The table below lists the elastic constant C13, elastic constant C11 and formation energy of 8 crystals of space group R-3m that contain aluminium, calculated with SevenNet-0 in SevenNet.

| crystal | C13 (GPa) | C11 (GPa) | formation energy (eV/atom) |
|---|---|---|---|
| AlAu | 110.49 | 118.8 | -0.3642 |
| YAl4N5 | 110.61 | 347.4 | -1.1599 |
| AlAg | 85.46 | 101.1 | -0.0661 |
| Y3AlN4 | 114.26 | 261.6 | -1.4697 |
| Hf2AlN | 122.73 | 226.3 | -1.1267 |
| Al2PN | 102.69 | 89.2 | -0.5310 |
| AlCu | 95.82 | 124.3 | -0.1486 |
| HfZn3Al3 | 53.94 | 133.7 | -0.1328 |

Crystals with a higher formation energy tend to have a lower elastic constant C13, although the relation is not strict. Not every pair follows the trend, however. AlAu has a higher formation energy than Al2PN, with -0.3642 eV/atom compared with -0.5310 eV/atom, but its elastic constant C13 of 110.49 GPa is higher than the 102.69 GPa of Al2PN. The sequence AlCu -0.1486 eV/atom, AlAg -0.0661 eV/atom, AlAu -0.3642 eV/atom replaces one element by the next heavier member of its group. The formation energy neither rises nor falls consistently along it.